Table of surface energy and mean nearest-neighbour distance for films with (11-20) faces

Listed below are 12 films with (11-20) faces together with their surface energy and mean nearest-neighbour distance, as obtained from calculations with PET-MAD-S 1.6+D3(BJ) in UPET.

```
crystal           crystal structure    film  surface energy (J/m²)  mean nearest-neighbour distance (Å)
CuAgBrCl(11-20)                P3m1   7.9 Å                    0.2                                 2.37
HgSe(11-20)                wurtzite   6.6 Å                    0.3                                 2.61
CdHg4Te5(11-20)                 R3m   6.9 Å                    0.3                                 2.79
BaCaF4(11-20)                  R-3m  10.3 Å                    0.6                                 2.36
GaInSb2(11-20)                 P3m1   6.7 Å                    0.6                                 2.68
In2CS(11-20)                   P3m1   3.8 Å                    0.8                                 2.19
ZnGaPS(11-20)                   R3m   5.7 Å                    0.9                                 2.29
SrIn2P2(11-20)             P6_3/mmc   6.2 Å                    1.0                                 2.60
Al2CS(11-20)                   P3m1   3.4 Å                    1.2                                 1.95
InAlN2(11-20)                  P3m1   6.6 Å                    1.8                                 1.90
GaAl3N4(11-20)                 P3m1   7.9 Å                    2.6                                 1.84
ScAl2InN4(11-20)               R-3m   7.7 Å                    3.0                                 2.02
```

As a rule, though not without exceptions, a higher surface energy is accompanied by a smaller mean nearest-neighbour distance. A counterexample is provided by GaInSb2(11-20) and CuAgBrCl(11-20). The former has the higher surface energy, 0.6 J/m² as opposed to 0.2 J/m², but the larger mean nearest-neighbour distance, 2.68 Å as opposed to 2.37 Å. Of all crystals listed, ScAl2InN4(11-20) shows the highest surface energy (3.0 J/m²). At the other end of the range stands CuAgBrCl(11-20), with 0.2 J/m².